Beryllium-doped crystals: gap between filled and empty levels and substitution energy

The table lists gap between filled and empty levels and substitution energy for 11 beryllium-doped crystals. All values were calculated with r2SCAN in the unnamed code.

```
crystal   crystal structure                      defect  gap between filled and empty levels (eV)  substitution energy (eV)
BSb             zinc blende  Be-doped, cell of 32 atoms                                       0.0                    −0.191
GaN                wurtzite  Be-doped, cell of 36 atoms                                       0.0                     1.212
GaCuSe2               I-42d  Be-doped, cell of 40 atoms                                       0.0                     0.032
GaBO3                  R-3c  Be-doped, cell of 40 atoms                                       0.0                     2.743
InCuSe2               I-42d  Be-doped, cell of 32 atoms                                       0.0                     0.161
LiZrAlPd              F-43m  Be-doped, cell of 32 atoms                                       0.0                     0.738
GeTe                    R3m  Be-doped, cell of 32 atoms                                       0.6                    −0.065
PbSe              rock salt  Be-doped, cell of 32 atoms                                       0.7                     0.428
SnS                    Pnma  Be-doped, cell of 32 atoms                                       1.2                    −0.513
MgSiP2                I-42d  Be-doped, cell of 40 atoms                                       1.6                     0.972
MgGeP2                I-42d  Be-doped, cell of 40 atoms                                       1.7                     0.846
```

The gap between filled and empty levels and the substitution energy show no clear relation in this table. The substitution energy is highest for Be-doped GaBO3 (2.743 eV) and lowest for Be-doped SnS (−0.513 eV). The defects carry no charge. Their energies assume atoms are exchanged with the pure elements.